Screening results: transverse speed of sound, mean nearest-neighbour distance and bulk modulus for crystals that contain niobium

We ran PBEsol calculations in SIESTA for 13 crystals that contain niobium. The table gives the resulting transverse speed of sound, mean nearest-neighbour distance and bulk modulus for each of them. Keep in mind that these calculations say nothing about whether every crystal here can be made. Some are known only on paper.

<table>
<tr><th>crystal</th><th>structure</th><th>transverse speed of sound (km/s)</th><th>mean nearest-neighbour distance (Å)</th><th>bulk modulus (GPa)</th></tr>
<tr><td>NbC</td><td>rock salt</td><td>5.33</td><td>2.23</td><td>319.8</td></tr>
<tr><td>Nb3Pt</td><td>Pm-3n</td><td>2.77</td><td>2.64</td><td>228.0</td></tr>
<tr><td>NbPt</td><td>R-3m</td><td>2.38</td><td>2.82</td><td>242.4</td></tr>
<tr><td>ZrNbC2</td><td>P4/mmm</td><td>5.27</td><td>2.27</td><td>277.8</td></tr>
<tr><td>TiNb2MoN4</td><td>P3m1</td><td>5.22</td><td>2.17</td><td>334.2</td></tr>
<tr><td>Nb6AuPt</td><td>Pm-3</td><td>2.75</td><td>2.63</td><td>216.0</td></tr>
<tr><td>K2TaNbO6</td><td>Fm-3m</td><td>4.66</td><td>2.16</td><td>200.4</td></tr>
<tr><td>NbP</td><td>NiAs type</td><td>4.27</td><td>2.53</td><td>199.9</td></tr>
<tr><td>ZrNbCN</td><td>P4/mmm</td><td>4.96</td><td>2.25</td><td>290.9</td></tr>
<tr><td>KNbS3</td><td>Amm2</td><td>2.39</td><td>2.48</td><td>46.1</td></tr>
<tr><td>TaNb</td><td>CsCl type</td><td>2.07</td><td>2.84</td><td>198.5</td></tr>
<tr><td>Ba2YNbO6</td><td>Fm-3m</td><td>3.72</td><td>2.21</td><td>146.0</td></tr>
<tr><td>NbS</td><td>I4_1md</td><td>3.89</td><td>2.49</td><td>199.4</td></tr>
</table>

On the whole, the mean nearest-neighbour distance and the transverse speed of sound run against each other: where the mean nearest-neighbour distance is larger, the transverse speed of sound tends to be lower. Not every crystal fits, though. NbC has a mean nearest-neighbour distance of 2.23 Å against 2.16 Å for K2TaNbO6, but its transverse speed of sound, at 5.33 km/s, is higher than the 4.66 km/s of K2TaNbO6. The transverse speed of sound spans from 2.07 km/s for TaNb up to 5.33 km/s for NbC.